### Calculated electron affinity, ionisation energy and band gap for films with (010) faces

The table lists the electron affinity, ionisation energy and band gap of 8 films with (010) faces, calculated with PBE0@PBE in GPAW. Before these calculations, the structures had been relaxed with another method, PBEsol.

| crystal | crystal structure | film | electron affinity (eV) | ionisation energy (eV) | band gap (eV) |
|---|---|---|---|---|---|
| CaH2(010) | Pnma | 3.5 Å | 0.8 | 6.15 | 5.3 |
| ZrHfO4(010) | Pmmn | 7.1 Å | 1.2 | 7.39 | 6.1 |
| ZrO2(010) | Pnma | 5.1 Å | 1.3 | 7.31 | 6.0 |
| CaZnF4(010) | Cmmm | 14.1 Å | 2.6 | 10.27 | 7.7 |
| LiGaS2(010) | Pna2_1 | 15.8 Å | 2.7 | 7.51 | 4.8 |
| AlIn2SbP2(010) | Imm2 | 8.5 Å | 3.5 | 5.35 | 1.9 |
| SnS(010) | Pnma | 10.0 Å | 3.8 | 5.59 | 1.8 |
| Al2GaIn3N6(010) | Cm | 5.0 Å | 4.0 | 6.28 | 2.3 |

Looking at the electron affinity column, the largest value belongs to Al2GaIn3N6(010) (4.0 eV) and the smallest to CaH2(010) (0.8 eV). A larger band gap mostly goes with a smaller electron affinity in this table. CaZnF4(010) goes against this tendency. Its band gap is larger than that of CaH2(010) (7.7 eV against 5.3 eV), yet its electron affinity, 2.6 eV, is larger than the 0.8 eV of CaH2(010).